Films with (0001) faces: ionisation energy, band gap and electron affinity

The table lists the ionisation energy, band gap and electron affinity of 7 films with (0001) faces, calculated with r2SCAN in VASP 6.6.1. Relaxation of the structures was done separately, with PBEsol.

| crystal | crystal structure | film | ionisation energy (eV) | band gap (eV) | electron affinity (eV) |
|---|---|---|---|---|---|
| Ge(0001) | P6_3/mmc | 19.7 Å, H-capped | 4.40 | 0.4 | 4.008 |
| GeSn(0001) | R-3m | 7.1 Å, H-capped | 4.73 | 0.4 | 4.342 |
| Bi2O3(0001) | R-3c | 4.6 Å | 4.76 | 2.2 | 2.532 |
| Rh2O3(0001) | R-3c | 6.9 Å | 5.02 | 0.5 | 4.474 |
| B6As(0001) | R-3m | 7.9 Å | 5.70 | 1.5 | 4.210 |
| SnO2(0001) | P3_121 | 6.3 Å | 8.17 | 1.9 | 6.314 |
| SiO2(0001) | P3_121 | 5.5 Å | 8.59 | 4.1 | 4.467 |

Crystals with a larger band gap mostly have a higher ionisation energy as well. Exceptions exist. For Bi2O3(0001), the band gap is 2.2 eV and the ionisation energy 4.76 eV, for B6As(0001) they are 1.5 eV and 5.70 eV, so the band gap of Bi2O3(0001) is larger while its ionisation energy is lower.